The density, band gap and volume per atom of 10 crystals of space group Cm are tabulated below. I obtained them from calculations with PBEsol, carried out in VASP 6.6.1. I derived the mean atomic mass from each formula. It is not an output of the calculations.

```
crystal   mean atomic mass (u)  density (g/cm³)  band gap (eV)  volume per atom (Å³)
Sc3Al5N8                 23.86             3.40            3.1                 11.66
BAsI6                   105.89             3.43            1.0                 51.30
Al3GaO6                  24.67             4.24            3.7                  9.65
K2AuH3                   46.37             4.46            0.9                 17.28
Si5Ge11                  58.71             4.47            0.3                 21.79
SiGe3                    61.49             4.64            0.2                 22.03
GaAlN2                   31.18             4.74            2.9                 10.92
TiC                      29.94             4.91            0.0                 10.13
MgZn3O4                  35.56             4.99            1.2                 11.84
SnO2                     50.24             6.07            1.4                 13.74
```

Crystals with a larger volume per atom tend to have a higher mean atomic mass as well, though not in every case. Not every crystal fits. Compared with TiC, Sc3Al5N8 has a larger volume per atom (11.66 Å³ versus 10.13 Å³) but a lower mean atomic mass (23.86 u versus 29.94 u). BAsI6 has the largest volume per atom in the table, at 51.30 Å³, and Al3GaO6 the smallest volume per atom, at 9.65 Å³. Band gaps calculated with PBEsol are usually smaller than measured ones.